Crystals that contain titanium and their minimum direct gaps

We calculated the minimum direct gaps of 12 crystals that contain titanium. The method was WC. The calculations ran in FLEUR MaX-R8.1. These calculations start from structures relaxed with PBEsol. The mean atomic mass was not calculated. It is taken from the formula.

```
crystal                minimum direct gap (eV)  mean atomic mass (u)
TiGe (zinc blende)                       0.153                 60.25
TiC (zinc blende)                        0.360                 29.94
TiSiC2 (P-4m2)                           0.372                 24.99
TiNiSn (half-Heusler)                    1.209                 75.09
BaTi2SnO6 (Amm2)                         1.220                 44.78
BaSrTi2O6 (Fm-3m)                        1.827                 41.67
KLaTi2O6 (P4/mmm)                        2.037                 36.97
PbTiO3 (R3m)                             2.235                 60.61
PbTiO3 (Amm2)                            2.277                 60.61
TiO2 (Pbca)                              2.306                 26.62
ZrTiO4 (P-4m2)                           2.429                 33.85
Ba2HfTiO6 (Fm-3m)                        2.456                 59.70
```

Compare the mean atomic mass with the minimum direct gap. No clear pattern appears.